We calculate the band gaps of 9 crystals that contain fluorine with HSE06@PBE in GPAW and collect the values in the table below. All structures were relaxed with PBEsol before these calculations. The mean atomic mass is not a result of the calculations but follows from the formula.

```
crystal,band gap (eV),mean atomic mass (u)
LiAgF4 (P2_1/c),3.75,31.80
NaIF2 (R-3m),3.87,46.97
NaInGeF6 (F-43m),5.13,36.05
Na2MgF4 (I4/mmm),8.10,20.90
Cs3RbF4 (Im-3m),8.30,70.02
Cs2GeF6 (P-3m1),8.53,50.27
BaF2 (Pnma),9.35,58.44
SrF2 (Pnma),9.50,41.87
RbKMg2F6 (P4/mmm),9.55,28.72
```

Across these crystals, the band gap does not follow the mean atomic mass in any clear way. The band gap ranges from 3.75 eV for LiAgF4 to 9.55 eV for RbKMg2F6. We split the table: the 3 crystals that contain sodium average 5.70 eV in band gap, the others 8.16 eV.